Calculated band gaps of crystals with the antifluorite structure

The table lists the band gaps of 6 crystals with the antifluorite structure, as calculated with TASK in VASP. All crystal structures had first been relaxed with r2SCAN before the values were calculated. No calculation is required for the mean atomic mass, which is determined by the formula.

| crystal | mean atomic mass (u) | band gap (eV) |
|---|---|---|
| Ca2C | 30.72 | 0.62 |
| Sn2C | 83.14 | 0.00 |
| Li2O | 9.96 | 7.15 |
| Cu2C | 46.37 | 0.00 |
| Mg2C | 20.21 | 1.35 |
| Mg2Ge | 40.41 | 0.86 |

The band gap is mostly smaller where the mean atomic mass is higher. This tendency is not followed by Mg2Ge and Ca2C. Although Mg2Ge has the higher mean atomic mass (40.41 u against 30.72 u), its band gap is larger (0.86 eV against 0.62 eV).